Each row of the table is one of 12 crystals of space group P3m1, and the columns give its entropy at 298 K, longitudinal speed of sound, basal-plane thermal expansion coefficient at 300 K and elastic constant C44. The numbers were calculated in VASP with PBEsol.

<table>
<tr><th>crystal</th><th>entropy at 298 K (J/(K·mol of atoms))</th><th>longitudinal speed of sound (km/s)</th><th>basal-plane thermal expansion coefficient at 300 K (×10⁻⁶/K)</th><th>C44 (GPa)</th></tr>
<tr><td>ScAl2N3</td><td>13</td><td>8.782</td><td>3.09</td><td>27.94</td></tr>
<tr><td>Si3C</td><td>16</td><td>8.119</td><td>-5.96</td><td>63.83</td></tr>
<tr><td>Si2Ge</td><td>24</td><td>6.934</td><td>3.23</td><td>53.16</td></tr>
<tr><td>BaAlSiH</td><td>24</td><td>5.242</td><td>6.85</td><td>44.75</td></tr>
<tr><td>Si3Sn</td><td>26</td><td>5.940</td><td>2.36</td><td>35.93</td></tr>
<tr><td>BaAlGeH</td><td>27</td><td>4.669</td><td>8.61</td><td>43.63</td></tr>
<tr><td>Ga2InP3</td><td>29</td><td>5.526</td><td>4.89</td><td>38.51</td></tr>
<tr><td>AlGa2As3</td><td>31</td><td>5.164</td><td>5.07</td><td>36.88</td></tr>
<tr><td>Al4Sb3As</td><td>32</td><td>4.833</td><td>3.59</td><td>23.64</td></tr>
<tr><td>Ga2SbAs</td><td>36</td><td>4.343</td><td>6.24</td><td>27.85</td></tr>
<tr><td>Cd2SeS</td><td>40</td><td>3.840</td><td>4.09</td><td>13.81</td></tr>
<tr><td>HgCdTe2</td><td>51</td><td>2.942</td><td>4.40</td><td>11.27</td></tr>
</table>

Across the table, a higher entropy at 298 K tends to go with a lower longitudinal speed of sound. Compare AlGa2As3 with BaAlGeH. Although AlGa2As3 has the higher entropy at 298 K (31 J/(K·mol of atoms), against 27 J/(K·mol of atoms)), its longitudinal speed of sound of 5.164 km/s is higher than the 4.669 km/s of BaAlGeH.